Crystals of space group Pca2_1, with lattice parameter c, shear modulus and formation energy

Each of the 8 crystals of space group Pca2_1 in this table has its lattice parameter c, shear modulus and formation energy given, calculated with MACE-MPA-0 in MACE 0.3.16.

| crystal | c (Å) | shear modulus (GPa) | formation energy (eV/atom) |
|---|---|---|---|
| LiGeNO | 5.04 | 58.2 | -1.26 |
| HfO2 | 5.09 | 104.6 | -3.71 |
| ZnAlNO | 5.16 | 74.1 | -1.56 |
| CuSnO3 | 5.31 | 58.6 | -1.24 |
| LiSnNO | 5.44 | 36.4 | -0.98 |
| CdSnO3 | 5.58 | 54.8 | -1.49 |
| NiAsP | 5.62 | 55.0 | -0.29 |
| PdPtTe4 | 6.70 | 24.3 | -0.32 |

Crystals with a larger lattice parameter c mostly have a lower shear modulus. ZnAlNO and LiGeNO go against this. ZnAlNO has the larger lattice parameter c, 5.16 Å to 5.04 Å, while its shear modulus of 74.1 GPa is higher than the 58.2 GPa of LiGeNO.

NiAsP and LiSnNO also break the tendency. NiAsP has the larger lattice parameter c of the two, 5.62 Å against 5.44 Å, while its shear modulus of 55.0 GPa is higher than the 36.4 GPa of LiSnNO. The shear modulus ranges from 24.3 GPa for PdPtTe4 up to 104.6 GPa for HfO2.